**Calculated formation energy and Debye temperature of crystals that contain nickel**

The following table summarizes the formation energy and Debye temperature of 14 crystals that contain nickel, as calculated with UPET at the PET-OMat-S level.

```
crystal              formation energy (eV/atom)  elastic Debye temperature (K)
Co3NiH4 (Pm-3m)                           0.019                          567.5
Co3Ni2Si10 (I4/mmm)                      −0.435                          471.1
Fe2Co3Ni3 (P-4m2)                        −0.044                          470.4
Co2NiRhRu (Cm)                            0.104                          454.5
NiAgRu2 (R-3m)                            0.355                          384.8
La2Ni4Si3Ge (Amm2)                       −0.761                          364.7
TaVNi4 (Pmmn)                            −0.261                          364.3
TiAl2Ni (Pmc2_1)                         −0.348                          361.0
Ni2Ru2SiGe (P3m1)                        −0.274                          360.6
Al3NiCuPt (Amm2)                         −0.612                          349.2
TiZnNi2 (Pmmm)                           −0.363                          339.8
Ni2AuIr (Pmmm)                            0.095                          312.1
Zn3Ni (Cu3Au type)                       −0.160                          291.1
NiCuAgSn (Pmn2_1)                         0.000                          200.2
```

The formation energy ranges from −0.761 eV/atom for La2Ni4Si3Ge to 0.355 eV/atom for NiAgRu2. For the crystals in the table, the Debye temperature gives no clear indication of the formation energy. A similar Debye temperature does not imply a similar formation energy, as shown by La2Ni4Si3Ge (364.7 K, −0.761 eV/atom) and Ni2Ru2SiGe (360.6 K, −0.274 eV/atom).